### Data on mean nearest-neighbour distance, lattice parameter c and formation energy for crystals of space group R3c that contain oxygen

This table gives the mean nearest-neighbour distance, lattice parameter c and formation energy of 8 crystals of space group R3c that contain oxygen. Every value was computed with PBEsol using the unnamed plane-wave code.

| crystal | mean nearest-neighbour distance (Å) | c (Å) | formation energy (eV/atom) |
|---|---|---|---|
| LuYO3 | 2.1827 | 14.82 | -3.5889 |
| SrTiO3 | 2.0446 | 13.47 | -3.2591 |
| MgPbO3 | 2.0762 | 14.36 | -1.6646 |
| NaBiO3 | 2.1374 | 14.19 | -1.1545 |
| Ag3PO4 | 1.7877 | 10.62 | -1.0598 |
| RuBiO3 | 2.0972 | 12.42 | -0.9917 |
| RuSbO3 | 2.0767 | 12.12 | -0.9465 |
| Ag3AsO4 | 1.8938 | 10.74 | -0.6059 |

As a rule, though not always, the entries with a higher formation energy show a smaller lattice parameter c. RuSbO3 and Ag3PO4 run against this tendency: RuSbO3 has the higher formation energy of the two (-0.9465 eV/atom against -1.0598 eV/atom), yet its lattice parameter c is larger (12.12 Å against 10.62 Å). Values of formation energy range from -3.5889 eV/atom for LuYO3 up to -0.6059 eV/atom for Ag3AsO4.